# Calculated minimum direct gap, formation energy and effective electron mass of crystals of space group Imm2

The minimum direct gap, formation energy and effective electron mass in this table rest on calculations with PBEsol in Quantum ESPRESSO and cover 14 crystals of space group Imm2. The mean atomic mass does not come from the calculations. It follows from the formula.

| crystal | minimum direct gap (eV) | formation energy (eV/atom) | electron mass (mₑ) | mean atomic mass (u) |
|---|---|---|---|---|
| Mg3Se2S | 2.64 | -1.28 | 0.2 | 44 |
| Zn3Hg2SeS4 | 0.43 | -0.53 | 0.1 | 80 |
| ZnCd4Se3S2 | 0.68 | -0.61 | 0.1 | 82 |
| Al3AsPN | 0.41 | -0.57 | 0.2 | 33 |
| SrTi2PbO6 | 2.21 | -2.84 | 0.7 | 49 |
| Hf2SiGeO8 | 2.43 | -2.82 | 0.4 | 49 |
| Al3B2As3P2 | 0.32 | -0.14 | 0.3 | 39 |
| Zn5TeSe2S2 | 1.05 | -0.64 | 0.1 | 68 |
| YScInN3 | 1.46 | -1.24 | 0.4 | 48 |
| MgCd2SeS2 | 1.45 | -0.84 | 0.1 | 65 |
| Al3In2As3P2 | 1.18 | -0.36 | 0.1 | 60 |
| Ta2Sn2Pb4O13 | 1.84 | -1.97 | 0.3 | 78 |
| AgAu3Bi4O8 | 1.36 | -0.74 | 0.3 | 104 |
| Al2GaP2N | 0.77 | -0.50 | 0.2 | 33 |

At 2.64 eV, the minimum direct gap of Mg3Se2S is the largest in the table. The smallest minimum direct gap belongs to Al3B2As3P2, with 0.32 eV. As a rule, the minimum direct gap is smaller where the formation energy is higher, with some exceptions.

Compared with ZnCd4Se3S2, Al3In2As3P2 has a higher formation energy (-0.36 eV/atom against -0.61 eV/atom) and still a minimum direct gap that is larger (1.18 eV against 0.68 eV). The tendency fails for Mg3Se2S and SrTi2PbO6 too. Here Mg3Se2S has the higher formation energy, -1.28 eV/atom against -2.84 eV/atom, but its minimum direct gap (2.64 eV) is larger than that of SrTi2PbO6 (2.21 eV). Whether all of these crystals can be made does not follow from such calculations. Some exist only on paper.